We calculate the band gaps of 11 crystals of space group R3 that contain oxygen with G0W0@PBE, using VASP 6.6.1, and collect the values in the table below. The crystal structures come from an earlier relaxation with PBE. The formula fixes the mean atomic mass, so this column does not depend on the calculations.

| crystal | mean atomic mass (u) | band gap (eV) |
|---|---|---|
| LaScBi2O6 | 70 | 3.9 |
| Mg2GeSnO6 | 34 | 4.2 |
| ScAlBi2O6 | 59 | 3.9 |
| Li2ZrTeO6 | 33 | 4.9 |
| ScGa2BiO6 | 49 | 3.9 |
| NaLiTaNbO6 | 40 | 4.7 |
| Sc2GaInO6 | 37 | 4.5 |
| Sc2AlInO6 | 33 | 5.4 |
| Mg2TiSiO6 | 22 | 5.7 |
| Li2HfMoO6 | 38 | 3.9 |
| Na2TaNbO6 | 42 | 4.1 |

In most cases, a crystal with a larger band gap has a lower mean atomic mass. An exception is NaLiTaNbO6: its band gap of 4.7 eV is larger than that of Mg2GeSnO6 (4.2 eV), while its mean atomic mass of 40 u is higher than that of Mg2GeSnO6 (34 u). Of the crystals in the table, 3 contain bismuth. Their mean band gap is 3.9 eV, that of the others 4.7 eV.